The following table summarizes the maximum atomic spin moment and gap between filled and empty levels calculated for 14 point defects in crystals that contain caesium, where every calculation used PBE in GPAW 26.7.0.

```
crystal     crystal structure                                                               defect  max. spin moment of an atom (μB)  gap between filled and empty levels (eV)
CsH                 CsCl type                                    Cs interstitial, cell of 33 atoms                             0.015                                       0.0
CsRbI2                   R-3m                                         Rb vacancy, cell of 27 atoms                             0.054                                       0.0
Cs2HgO2                I4/mmm  Cs vacancy, −2% biaxial strain in the (001) plane, cell of 24 atoms                             0.066                                       0.0
Cs2Na2PBr                P4mm                                                               25% Pb                             0.069                                       0.3
CsRbCl2O6                 R3m                                           Te-doped, cell of 30 atoms                             0.144                                       0.6
CsTlICl                  P4mm                                                               25% Se                             0.199                                       0.1
CsI                 CsCl type                                     I interstitial, cell of 33 atoms                             0.228                                       0.2
CsSbS2                 P2_1/c                                                             12.5% Cl                             0.249                                       0.5
CsI3                     Pnma                                                               25% Ba                             0.261                                       0.5
CsK3Br4                 Im-3m                                                             12.5% Se                             0.335                                       0.0
Cs2InAgCl6              Fm-3m                                                             16.7% Se                             0.335                                       0.0
CsRb3ICl3               Pm-3m                                           Te-doped, cell of 32 atoms                             0.339                                       0.0
Cs2CdPbCl6             P4/mmm                                           Se-doped, cell of 40 atoms                             0.358                                       0.1
Cs2PdCl4               P4/mmm                                         Cl vacancy, cell of 27 atoms                             0.611                                       0.6
```

Of all entries, the Cl vacancy in Cs2PdCl4 shows the largest maximum atomic spin moment, 0.611 μB, and the Cs interstitial in CsH the smallest, 0.015 μB. Comparing the maximum atomic spin moment with the gap between filled and empty levels, we find no clear trend in this table.